# Crystals that contain tin: net spin moment per atom and degree of spin polarisation near the Fermi level

For each of 13 crystals that contain tin, the table shows the net spin moment per atom and degree of spin polarisation near the Fermi level. These figures were computed with LDA (VWN), using FLEUR. The structures come from an earlier relaxation with PBEsol.

| crystal | net moment per atom (μB) | degree of spin polarisation (%) |
|---|---|---|
| Ba2RuSnO6 (Fm-3m) | 0.207 | 84.44 |
| FeIr2Sn (Heusler) | 0.900 | 70.35 |
| Fe3Sn (Cu3Au type) | 1.587 | 68.13 |
| EuZnSn (Immm) | 2.341 | 67.60 |
| VSnS4 (Cmmm) | 0.161 | 57.13 |
| Mn6AlSnC2 (P4/mmm) | 0.670 | 39.46 |
| Mn6SiSnC2 (P4/mmm) | 0.550 | 34.51 |
| MnSn2 (I4/mcm) | 0.633 | 32.13 |
| Fe3Sn (P6_3/mmc) | 1.595 | 20.27 |
| Ni2MoSn (Heusler) | 0.157 | 20.07 |
| FeOs2Sn (Heusler) | 0.859 | 9.03 |
| Mn3Ni3Sn2 (P4mm) | 1.028 | 2.46 |
| Mn3Rh3Sn2 (P4mm) | 1.038 | 0.38 |

The net spin moment per atom and the degree of spin polarisation near the Fermi level show no clear relation in this table. EuZnSn has the largest net spin moment per atom in the table, 2.341 μB. The smallest net spin moment per atom belongs to Ni2MoSn, at 0.157 μB. Fe3Sn (Cu3Au type) and Fe3Sn (P6_3/mmc) have nearly the same net spin moment per atom, 1.587 μB and 1.595 μB, but clearly different degrees of spin polarisation near the Fermi level: 68.13 % and 20.27 %.

Calculations of this kind do not show whether all of these crystals can be made. Some of them exist only on paper.